Net spin moments per atom for a set of crystals that contain zirconium

Using VASP at the r2SCAN level, we obtained the net spin moments per atom of 13 crystals that contain zirconium, as listed below. The crystal structures used here had previously been relaxed with PBE. Unlike the other columns, the mean atomic mass is obtained from the formula rather than from the calculations.

```
crystal             mean atomic mass (u)  net moment per atom (μB)
ZrMnOsW (I-4m2)                    130.1                     0.000
ZrHf2CrC4 (C2/m)                    68.5                     0.241
SrZrFe4 (F-43m)                     67.0                     1.259
ZrRuSnPbO6 (R3m)                    61.4                     0.200
Ba2ZrRuO6 (C2/m)                    56.3                     0.200
ZrHfMo2O8 (C222)                    49.1                     0.334
Zr2HfMoO8 (Pmm2)                    48.7                     0.167
Sr2ZrRuO6 (P4/mmm)                  46.4                     0.216
Sr2ZrRuO6 (I4/m)                    46.4                     0.200
ZrHfTiNbO8 (P2)                     44.9                     0.080
ZrCrN2 (P-6m2)                      42.8                     0.808
Zr3Ti3CrN7 (Cm)                     40.5                     0.174
ZrCr4N5 (R-3m)                      36.9                     1.109
```

Of all entries, SrZrFe4 has the largest net spin moment per atom (1.259 μB) and ZrMnOsW the smallest (0.000 μB). The mean atomic mass and the net spin moment per atom do not appear to be related in any systematic way here. Of the crystals in the table, 3 contain nitrogen. Their mean net spin moment per atom is 0.697 μB, whereas that of the others is 0.290 μB.